## Table of formation energy, density and volume per atom for crystals that contain tungsten

The table below lists the formation energy, density and volume per atom I have calculated so far for 8 crystals that contain tungsten, using rVV10 in the unnamed code. Mean atomic masses follow from the formulas alone. They are not output of the calculations.

```
crystal                formation energy (eV/atom)  density (g/cm³)  volume per atom (Å³)  mean atomic mass (u)
ZrW3Te8 (Pm)                               -0.130            8.411                27.368                   139
VW3Te4Se4 (P3m1)                           -0.247            8.287                23.859                   119
TaWSeS3 (P3m1)                             -0.898            7.465                20.019                    90
TaW3Te4Se4 (P3m1)                          -0.250            8.865                24.332                   130
Ta2NbWTe3Se2S3 (P3m1)                      -0.614            7.578                23.291                   106
NbW3Te4Se4 (P3m1)                          -0.275            8.367                24.322                   123
W3Te2Se4 (P3m1)                            -0.062            8.956                23.128                   125
Ti3WTe2Se5S (P3m1)                         -0.724            6.011                23.240                    84
```

The volume per atom ranges from 20.019 Å³ for TaWSeS3 to 27.368 Å³ for ZrW3Te8. I see a general tendency for a higher mean atomic mass to go with a larger volume per atom. The trend does not hold for W3Te2Se4 and VW3Te4Se4. Although the mean atomic mass of W3Te2Se4 is higher (125 u compared with 119 u), its volume per atom of 23.128 Å³ is smaller than the 23.859 Å³ of VW3Te4Se4. The volume per atom grows steadily along VW3Te4Se4 23.859 Å³, NbW3Te4Se4 24.322 Å³, TaW3Te4Se4 24.332 Å³, where one element is replaced by the next one down its group.

Whether all of these crystals can actually be made is not shown by calculations like these, and some of them exist only on paper.